### The band gap and volume per atom of crystals of 5 elements

Using SIESTA with PBEsol, the band gap and volume per atom were calculated for 11 crystals of 5 elements, and the results are gathered in the table. The band gaps here come from PBEsol, which usually gives smaller values than are measured. It is worth keeping in mind that such calculations say nothing about whether every one of these crystals can be made. Some are known only on paper.

```
crystal                band gap (eV)  volume per atom (Å³)
SrLaZnSbO6 (F-43m)             2.009                 12.78
NaHfTiBiO6 (F-43m)             1.119                 12.51
AlGaIn2AsN3 (Cm)               0.000                 15.65
CoNiPd2Si2Sn2 (Pm)             0.000                 15.77
CsKAgBiBr6 (F-43m)             1.133                 35.04
Li8AlGaIn4As2 (C2/m)           0.000                 17.44
SrCaZrRuO6 (Pmmm)              0.000                 12.73
HfTiTa4Nb2C8 (P-1)             0.000                 11.02
BaTiSnPbO6 (P4_2/mmc)          2.703                 13.20
SrLaNbZnO6 (F-43m)             2.660                 12.65
LiHfTiBiO6 (F-43m)             1.141                 12.42
```

We find no consistent pattern linking the band gap to the volume per atom in this table. Splitting the table helps here: the 6 crystals that contain oxygen average 1.605 eV in band gap, the remaining ones 0.227 eV.